For 8 crystals that contain tantalum, the table gives the formation energy, density of states near the Fermi level and mean nearest-neighbour distance that the unnamed code yields at the HSE06 level.

```
crystal   structure  formation energy (eV/atom)  DOS within 0.2 eV of the Fermi level (states/eV per atom)  mean nearest-neighbour distance (Å)
SrTaO3       I4/mcm                       -2.90                                                      0.200                                2.165
TaNb3CN3       P3m1                       -0.59                                                      0.236                                1.988
TaNi2Si2     I4/mmm                       -0.57                                                      0.261                                2.331
TaPt         P4/nmm                       -0.78                                                      0.325                                2.685
TaPd         P4/nmm                       -0.50                                                      0.359                                2.686
TaMo3CN3       P3m1                       -0.09                                                      0.384                                1.940
TaSiC2        P-4m2                        0.20                                                      0.389                                1.967
TaNi         P4/nmm                       -0.26                                                      0.406                                2.567
```

The formation energy reaches its maximum for TaSiC2 (0.20 eV/atom) and its minimum for SrTaO3 (-2.90 eV/atom). Crystals with a higher formation energy mostly have a higher density of states near the Fermi level as well.

An exception is TaNb3CN3, whose formation energy of -0.59 eV/atom is higher than that of TaPt (-0.78 eV/atom), while its density of states near the Fermi level, 0.236 states/eV per atom, is lower than that of TaPt, 0.325 states/eV per atom. Along the series TaNi -0.26 eV/atom, TaPd -0.50 eV/atom, TaPt -0.78 eV/atom, the formation energy falls at each step down the group. For the 3 crystals that contain carbon, the mean formation energy is -0.16 eV/atom, while the remaining crystals average -1.00 eV/atom.